## Computed band gap and formation energy for crystals of space group P-4m2 that contain sulfur

Calculations with r2SCAN in GPAW 26.7.0 yield the band gap and formation energy of the 12 crystals of space group P-4m2 that contain sulfur in the table. The mean atomic mass is not a result of the calculations but follows from the formula.

```
crystal      band gap (eV)  mean atomic mass (u)  formation energy (eV/atom)
ZrTi3S8              0.000                 40.94                       -1.44
ZrTiS4               0.495                 44.56                       -1.36
Mg3Zn3Se4S2          2.566                 54.09                       -1.20
Be2SeS               2.991                 32.26                       -1.07
TiSnS4               0.628                 49.14                       -0.99
CdZnS2               1.919                 60.48                       -0.90
BeCuS2               0.000                 34.17                       -0.71
Zn6Te5S              1.656                 88.53                       -0.62
AgGaS2               1.074                 60.43                       -0.61
PtSnS4               1.581                 73.67                       -0.51
BeSnS2               0.000                 47.96                       -0.49
Hg6Te5S              0.000                156.13                       -0.22
```

The mean band gap is 2.047 eV for the 3 crystals that contain zinc and 0.752 eV for all others. No evident pattern links the band gap to the formation energy among these crystals.